Crystals that contain arsenic compared by shear modulus and product of resistivity and mean free path

For 14 crystals that contain arsenic, the table gives the shear modulus and product of resistivity and mean free path that PBEsol calculations in the unnamed plane-wave code yield.

| crystal | structure | shear modulus (GPa) | resistivity × mean free path (×10⁻¹⁶ Ω m²) |
|---|---|---|---|
| TaAs2 | I4/mmm | 92.0 | 7.476 |
| Ti2AsC | R-3m | 44.7 | 8.920 |
| Mo2AsN | P-6m2 | 138.1 | 9.460 |
| HfTiAsC | P3m1 | 26.9 | 11.128 |
| SrRhAs | P6_3/mmc | 31.2 | 11.184 |
| Mo2AsP | P-6m2 | 129.3 | 11.186 |
| TaWMoAs3 | R3 | 113.0 | 11.832 |
| HfTiAsC | P4/mmm | 104.8 | 12.143 |
| MoSiAs | P4/nmm | 89.8 | 12.333 |
| ZrHfAsC | P4/mmm | 107.2 | 12.378 |
| ZrHfAsC | P3m1 | 48.3 | 13.905 |
| Sc2AsS | R-3m | 64.3 | 14.025 |
| Nb2AsP | P-6m2 | 114.7 | 47.722 |
| Ta2AsP | P-6m2 | 125.7 | 56.037 |

The product of resistivity and mean free path ranges from 7.476 ×10⁻¹⁶ Ω m² for TaAs2 to 56.037 ×10⁻¹⁶ Ω m² for Ta2AsP. Across the table, the shear modulus and the product of resistivity and mean free path vary without any evident connection. A similar shear modulus, 113.0 GPa for TaWMoAs3 and 114.7 GPa for Nb2AsP, does not bring a similar product of resistivity and mean free path. The values are 11.832 ×10⁻¹⁶ Ω m² and 47.722 ×10⁻¹⁶ Ω m². The mean product of resistivity and mean free path is 38.315 ×10⁻¹⁶ Ω m² among the 3 crystals that contain phosphorus, compared with 11.344 ×10⁻¹⁶ Ω m² among the others.